# Calculated work function and density of states near the Fermi level of films with (110) faces

For 14 films with (110) faces, the work function and density of states near the Fermi level were calculated with LDA using SIESTA, and the results are given in the table. The crystal structures had previously been relaxed with PBE.

```
crystal         crystal structure    film  work function (eV)  DOS within 0.2 eV of the Fermi level (states/eV per atom)
CoRh(110)                  P4/mmm   5.6 Å                 4.9                                                       1.85
NiRu3(110)                 Cmc2_1  13.5 Å                 4.8                                                       1.32
AlCo(110)               CsCl type   8.1 Å                 4.9                                                       0.76
AuPd(110)               CsCl type  13.7 Å                 5.6                                                       0.74
ScVGe4(110)                  F222   8.8 Å                 4.1                                                       0.72
Cd2Ni3Sn2(110)               C2/m   3.9 Å                 4.3                                                       0.71
AlRh(110)               CsCl type   4.2 Å                 4.9                                                       0.60
InSn(110)                  P4/mmm   9.4 Å                 4.2                                                       0.59
NaIn(110)               CsCl type  10.7 Å                 2.3                                                       0.49
Ti4CN3(110)                P4/mmm  10.7 Å                 3.4                                                       0.45
TiTaNbC3(110)                I4mm   4.4 Å                 3.7                                                       0.40
ZrHfN2(110)                P4/mmm   6.8 Å                 2.5                                                       0.33
Ti2CN(110)                 P4/mmm   6.4 Å                 3.8                                                       0.32
HfTiCN(110)                P4/mmm   9.0 Å                 3.5                                                       0.26
```

Values of the work function range from 2.3 eV for NaIn(110) to 5.6 eV for AuPd(110). In most cases, the work function is larger where the density of states near the Fermi level is higher. One deviation is seen for NaIn(110) compared with Ti2CN(110): the density of states near the Fermi level is higher for NaIn(110) (0.49 states/eV per atom) than for Ti2CN(110) (0.32 states/eV per atom), whereas the work function of NaIn(110) (2.3 eV) is smaller than that of Ti2CN(110) (3.8 eV).